The table listed the band gap, mean nearest-neighbour distance and effective electron mass of 9 crystals that contain calcium, calculated with rev-vdW-DF2 in CP2K.

```
crystal            band gap (eV)  mean nearest-neighbour distance (Å)  electron mass (mₑ)
CaZn2P2 (P-3m1)            0.892                                2.539                0.31
CaCd2C3N6 (C2/m)           2.494                                1.534                0.71
CaF2 (fluorite)            7.029                                2.374                0.55
Ca2Bi2Se5 (P-3m1)          0.750                                2.934                0.18
SrCaAsI (Pmm2)             0.591                                2.944                0.25
SrCaBrN (P2/m)             2.026                                2.689                0.26
CaMg2Sb2 (P-3m1)           0.905                                2.960                0.27
SrCaCl4 (R-3m)             4.947                                2.922                0.37
Ca4P2O (I4/mmm)            1.247                                2.526                0.27
```

- The mean nearest-neighbour distance ranged from 1.534 Å for CaCd2C3N6 to 2.960 Å for CaMg2Sb2.
- The table showed a tendency for crystals of larger mean nearest-neighbour distance to have a smaller effective electron mass.
- Not every crystal followed this tendency. SrCaCl4, with a mean nearest-neighbour distance of 2.922 Å, had a larger mean nearest-neighbour distance than Ca4P2O (2.526 Å), yet its effective electron mass of 0.37 mₑ was larger than the 0.27 mₑ of Ca4P2O.
- Another exception was found for CaMg2Sb2 and Ca2Bi2Se5. Although CaMg2Sb2 had the larger mean nearest-neighbour distance, at 2.960 Å compared with 2.934 Å for Ca2Bi2Se5, its effective electron mass (0.27 mₑ) was larger than that of Ca2Bi2Se5 (0.18 mₑ).

Whether every one of these crystals can be made was not shown by these calculations. Some of them exist only on paper.